**Elastic constant C12, Poisson's ratio and Debye temperature of crystals that contain nitrogen**

Here are 15 crystals that contain nitrogen, and for each one we've got the elastic constant C12, Poisson's ratio and Debye temperature, computed with MACE-MPA-0 using MACE 0.3.16.

| crystal | C12 (GPa) | Poisson's ratio | elastic Debye temperature (K) |
|---|---|---|---|
| In4SbP2N (R3m) | 43.6 | 0.358 | 216.26 |
| Al5As2P2N (R3m) | 84.3 | 0.388 | 334.37 |
| HfTiRuN3 (P3m1) | 188.5 | 0.334 | 373.97 |
| Hf2Mo3N5 (I4/mmm) | 295.5 | 0.355 | 445.30 |
| AlIn3N4 (R-3m) | 143.7 | 0.279 | 528.23 |
| TaMoN2 (P-6m2) | 265.6 | 0.329 | 532.63 |
| Hf2Ti2VN5 (I4/mmm) | 193.0 | 0.292 | 547.85 |
| La2Si3N4O3 (P-42_1m) | 110.4 | 0.280 | 571.89 |
| ZrHfTiN3 (P3m1) | 162.2 | 0.277 | 579.60 |
| Hf2SiN4 (spinel) | 168.1 | 0.258 | 594.06 |
| HfCr5CN5 (P3m1) | 137.9 | 0.293 | 619.51 |
| Ti2Nb2VN5 (R3m) | 167.2 | 0.297 | 672.06 |
| TiVMo2N4 (P3m1) | 234.9 | 0.295 | 756.96 |
| YSc2Al2N5 (R-3m) | 133.6 | 0.248 | 769.92 |
| Ti4VN5 (R-3m) | 134.1 | 0.251 | 797.02 |

The highest Poisson's ratio in the table belongs to Al5As2P2N, at 0.388, and the lowest to YSc2Al2N5, at 0.248. Crystals with a higher Debye temperature mostly have a lower Poisson's ratio. It doesn't hold for Ti2Nb2VN5 compared with AlIn3N4. Its Debye temperature is higher (672.06 K against 528.23 K), yet its Poisson's ratio, at 0.297, is higher than that of AlIn3N4, at 0.279.